Table: density, minimum optical phonon frequency, c-axis lattice thermal conductivity at 300 K and maximum zone-centre phonon frequency without LO shift for crystals of three elements

Here I collect 18 crystals of three elements together with their density, minimum optical phonon frequency, c-axis lattice thermal conductivity at 300 K and maximum zone-centre phonon frequency without LO shift. All values come from my own r2SCAN calculations in the unnamed plane-wave code.

```
crystal   structure  density (g/cm³)  min. optical phonon at Γ (cm⁻¹)  c-axis lattice thermal conductivity at 300 K (W/(m K))  max. phonon at Γ, no LO shift (cm⁻¹)
Si3Ge3N8       R-3m             5.42                           152.16                                                      51                                905.73
Ga6AsN5        P31m             6.06                           117.17                                                      56                                655.74
Ga3AlN4         R3m             5.45                           107.78                                                      87                                785.43
Al2In3N5      I-4m2             5.84                            87.89                                                      32                                709.19
ZnGeAs2       I-42d             5.30                            74.74                                                      21                                271.61
Ga4AsP3        P3m1             4.45                            59.36                                                      41                                381.74
InCuSe2       I-42d             5.68                            57.58                                                       8                                210.52
Ga3SbP2        P3m1             4.74                            53.34                                                      19                                365.64
Zn4Te3Se      P-4m2             5.55                            50.11                                                      11                                209.41
CdPbP2        I-42d             5.85                            50.07                                                      17                                308.69
AlGa4As5        R3m             4.96                            46.32                                                      25                                376.26
Ga3In2P5        R3m             4.40                            45.45                                                      23                                380.01
Cd2TeSe       I-42d             5.61                            38.51                                                       5                                178.22
Ga5Sb4As        R3m             5.47                            35.97                                                      18                                251.29
GaIn6P7         R3m             4.63                            32.37                                                      34                                363.31
Zn5Te4Se        R3m             5.56                            31.67                                                       9                                220.64
Cd3Se2S        P3m1             5.27                            22.15                                                       5                                288.05
GaIn6Sb7        R3m             5.57                            21.20                                                      10                                205.33
```

If I compare two crystals from the table, the one with the higher maximum zone-centre phonon frequency without LO shift more often than not has the higher c-axis lattice thermal conductivity at 300 K. Not every pair fits. For Cd3Se2S and Zn4Te3Se the maximum zone-centre phonon frequency without LO shift is 288.05 cm⁻¹ and 209.41 cm⁻¹, the c-axis lattice thermal conductivity at 300 K 5 W/(m K) and 11 W/(m K), so Cd3Se2S has the lower c-axis lattice thermal conductivity at 300 K in spite of its higher maximum zone-centre phonon frequency without LO shift. If I average the c-axis lattice thermal conductivity at 300 K over the 4 crystals that contain nitrogen, I get 56 W/(m K). For the rest the mean is 18 W/(m K).